### A table of elastic constant C11 and bulk modulus for crystals of four elements

We start with a table of 7 crystals of four elements. Its columns show the elastic constant C11 and bulk modulus, each calculated with the unnamed code at the PBE+U level.

| crystal | structure | C11 (GPa) | bulk modulus (GPa) |
|---|---|---|---|
| ScGaCu2O4 | P-3m1 | 200.66 | 135.02 |
| Sr2ZrNbO6 | P4/mmm | 328.80 | 162.14 |
| Ba2TiPbO6 | P4/mmm | 240.74 | 129.81 |
| La2ZrPbO6 | R-3 | 187.27 | 87.49 |
| GaInCu2O4 | P-3m1 | 171.30 | 126.49 |
| Li2ZrWO6 | P4/m | 205.40 | 133.92 |
| AlGaCu2O4 | P-3m1 | 246.61 | 153.25 |

The elastic constant C11 ranges from 171.30 GPa for GaInCu2O4 up to 328.80 GPa for Sr2ZrNbO6. As a rule, crystals with a higher elastic constant C11 also have a higher bulk modulus, though there are exceptions. Compare Ba2TiPbO6 with ScGaCu2O4. Although Ba2TiPbO6 has the higher elastic constant C11 of the two (240.74 GPa and 200.66 GPa), its bulk modulus of 129.81 GPa is lower than the 135.02 GPa of ScGaCu2O4.